Table of minimum direct gap, effective electron mass and formation energy: crystals that contain gallium

The minimum direct gap, effective electron mass and formation energy of 16 crystals that contain gallium were computed in the unnamed code at the r2SCAN level and are listed here.

| crystal | minimum direct gap (eV) | electron mass (mₑ) | formation energy (eV/atom) |
|---|---|---|---|
| Al2GaB3As6 (P3m1) | 0.4 | 0.2 | -0.093 |
| GaInS3 (C2/m) | 0.7 | 0.1 | -0.670 |
| YSc4GaN6 (Cmmm) | 0.8 | 0.3 | -1.721 |
| La2Sc2Ga2InN7 (Imm2) | 0.8 | 0.8 | -0.912 |
| Al3Ga2InSb6 (Pm) | 0.9 | 0.1 | -0.242 |
| Ga2In5P7 (R3m) | 1.0 | 0.2 | -0.386 |
| AlGaInN3 (P6_3mc) | 1.3 | 0.2 | -0.693 |
| Ga5BP6 (Cm) | 1.9 | 0.3 | -0.439 |
| YScGaN3 (Imm2) | 2.0 | 0.4 | -1.318 |
| GaP (zinc blende) | 2.4 | 0.3 | -0.527 |
| Y4AlGaN6 (Cm) | 2.4 | 0.3 | -1.456 |
| Sc3Al3Ga5BN12 (P31m) | 2.7 | 0.3 | -1.107 |
| Sc3ZnGaCdO8 (R3m) | 3.3 | 0.3 | -2.819 |
| Al5GaN6 (P31m) | 4.4 | 0.3 | -1.469 |
| Ba2Al3GaO8 (P3) | 4.5 | 0.4 | -3.098 |
| Li2AlGaO4 (C2/m) | 6.0 | 0.5 | -2.565 |

At -0.093 eV/atom, the formation energy of Al2GaB3As6 is the highest in the set, and at -3.098 eV/atom, that of Ba2Al3GaO8 is the lowest. Crystals with a larger minimum direct gap mostly have a lower formation energy.

The tendency fails for GaP and YSc4GaN6. Although GaP has the larger minimum direct gap, 2.4 eV against 0.8 eV, its formation energy of -0.527 eV/atom is higher than the -1.721 eV/atom of YSc4GaN6. Of the crystals listed, 3 contain oxygen. Their mean formation energy is -2.827 eV/atom, while that of the others is -0.849 eV/atom.